Computed band gaps, crystals that contain indium

For 9 crystals that contain indium I calculated the band gaps with G0W0@r2SCAN, using VASP 6.6.1. The results are in the table. I did not relax the structures with the method used for these numbers. They were relaxed with HSE06 first. The mean atomic mass in the table is not a calculated result. It follows from the formula.

```
crystal             band gap (eV)  mean atomic mass (u)
In2CdSiAs4 (I-42m)            0.9                 83.73
GaInAsP (I-4m2)               1.0                 72.61
GaInCdSiAs4 (I-4)             1.1                 78.09
AlGa4InN6 (Cmmm)              1.4                 42.06
InAgO2 (R-3m)                 1.7                 63.67
InCuSi2O6 (R3)                2.1                 33.05
AlInP2 (I-42d)                2.3                 50.94
ScInO3 (Pmn2_1)               3.8                 41.55
La2ScInO6 (C2/m)              5.9                 53.36
```

On the whole, the band gap is smaller where the mean atomic mass is higher. La2ScInO6 and InCuSi2O6 go against this. La2ScInO6 has the higher mean atomic mass of the two, 53.36 u compared with 33.05 u, but its band gap, 5.9 eV, is larger than the 2.1 eV of InCuSi2O6. La2ScInO6 has the largest band gap in the table, 5.9 eV, and In2CdSiAs4 has the smallest band gap, 0.9 eV.